Formation energy, density and mean nearest-neighbour distance of crystals that contain nickel

The values of formation energy, density and mean nearest-neighbour distance in this table are calculated, not measured. They come from GAM runs in VASP for 9 crystals that contain nickel.

| crystal | structure | formation energy (eV/atom) | density (g/cm³) | mean nearest-neighbour distance (Å) |
|---|---|---|---|---|
| Al8NiAg7 | Pm-3m | 0.087 | 6.56 | 2.71 |
| Al2NiAg | Heusler | -0.188 | 6.39 | 2.65 |
| Zr6NiSn2 | P-62m | -0.433 | 7.19 | 2.86 |
| TaAl3Ni2 | P4/mmm | -0.530 | 7.79 | 2.55 |
| Al2CoNi | Heusler | -0.555 | 6.00 | 2.49 |
| NbAl3Ni2 | P4/mmm | -0.565 | 5.97 | 2.55 |
| Al3Ni2Pt | P4/mmm | -0.714 | 8.41 | 2.53 |
| Al2NiRh | Heusler | -0.811 | 6.92 | 2.56 |
| Y2NiO4 | I4/mmm | -2.114 | 5.75 | 2.04 |

Crystals with a higher formation energy mostly have a larger mean nearest-neighbour distance as well. The tendency has exceptions. Compare Al2CoNi with Al2NiRh. The formation energy of Al2CoNi is higher, at -0.555 eV/atom versus -0.811 eV/atom. Its mean nearest-neighbour distance, at 2.49 Å versus 2.56 Å, is smaller all the same. Al8NiAg7 has the highest formation energy in the table, at 0.087 eV/atom. Y2NiO4 has the lowest, at -2.114 eV/atom.